Below are the densities of states near the Fermi level of 10 crystals of space group P4/mmm. These were computed, not measured. We used LAK as run in VASP. A prior relaxation with PBEsol supplied the crystal structures. Unlike the other columns, the mean atomic mass was not computed. It was derived from the formula.

```
crystal     DOS within 0.2 eV of the Fermi level (states/eV per atom)  mean atomic mass (u)
HfFe2W                                                          0.754                 118.5
TiWN2                                                           0.490                  64.9
TiNbN2                                                          0.451                  42.2
Al2CoCu                                                         0.442                  44.1
CaSn2PbSe6                                                      0.397                  95.9
LiCdAu6                                                         0.280                 162.6
LiCdAg6                                                         0.270                  95.8
Na2HfVO4                                                        0.223                  42.4
HfCdSeO2                                                        0.157                  80.4
Sr2ZrTiSe6                                                      0.156                  78.8
```

Mean atomic mass and density of states near the Fermi level showed no clear relation in this table. Of all the crystals, HfFe2W reached the highest density of states near the Fermi level: 0.754 states/eV per atom. Sr2ZrTiSe6 had the lowest density of states near the Fermi level: 0.156 states/eV per atom. Among the crystals that contain cadmium, 3 in all, the density of states near the Fermi level averaged 0.236 states/eV per atom. The remaining crystals averaged 0.416 states/eV per atom.